We consider 7 crystals of space group R32 that contain cadmium. Their lattice parameters a were calculated at the PBEsol level with Quantum ESPRESSO 7.5 and are listed in the table. The column for the mean atomic mass is derived from the formula rather than from the calculations.

| crystal | a (Å) | mean atomic mass (u) |
|---|---|---|
| BeCd5 | 5.37 | 95.2 |
| ZnCdC2O6 | 4.79 | 29.8 |
| ZrCdO3 | 5.58 | 50.3 |
| CdTiO3 | 5.43 | 41.7 |
| Cd5Sn | 5.29 | 113.5 |
| Be5Cd | 4.31 | 26.2 |
| KCd2BO3F2 | 5.16 | 40.1 |

In general, the lattice parameter a is larger where the mean atomic mass is higher, with some exceptions. Cd5Sn runs against this trend. Its mean atomic mass is higher than that of ZrCdO3 (113.5 u against 50.3 u), yet its lattice parameter a is smaller (5.29 Å against 5.58 Å). Of all entries, ZrCdO3 shows the largest lattice parameter a and Be5Cd the smallest, at 5.58 Å and 4.31 Å respectively.